The table lists minimum direct gap, mean nearest-neighbour distance and effective electron mass for 13 crystals of space group R3m, calculated with TPSS in VASP 6.6.1.

```
crystal    minimum direct gap (eV)  mean nearest-neighbour distance (Å)  electron mass (mₑ)
ScAlO3                         3.2                                 1.88               2.330
Tl3AsO3                        2.1                                 2.15               0.567
IrHS2                          1.7                                 1.86               0.549
Sc2AlInN4                      1.7                                 2.20               0.436
AlBN2                          4.0                                 1.65               0.415
Si2GeN4                        2.7                                 1.85               0.360
AlBP2                          1.6                                 2.09               0.325
AlInP2                         1.6                                 2.42               0.319
MgCdTeS                        1.0                                 2.62               0.162
InBN2                          0.7                                 1.71               0.136
YInN2                          0.7                                 2.21               0.118
Al2SbAs                        0.6                                 2.53               0.112
AlInAs2                        0.6                                 2.52               0.050
```

Mean minimum direct gap: 1.1 eV for the 5 crystals that contain indium, 2.1 eV for the rest. The minimum direct gap and the effective electron mass tend to rise together: a larger minimum direct gap mostly comes with a larger effective electron mass. AlBN2 does not fit this trend. Its minimum direct gap is larger than that of Tl3AsO3 (4.0 eV against 2.1 eV), yet its effective electron mass is smaller (0.415 mₑ against 0.567 mₑ).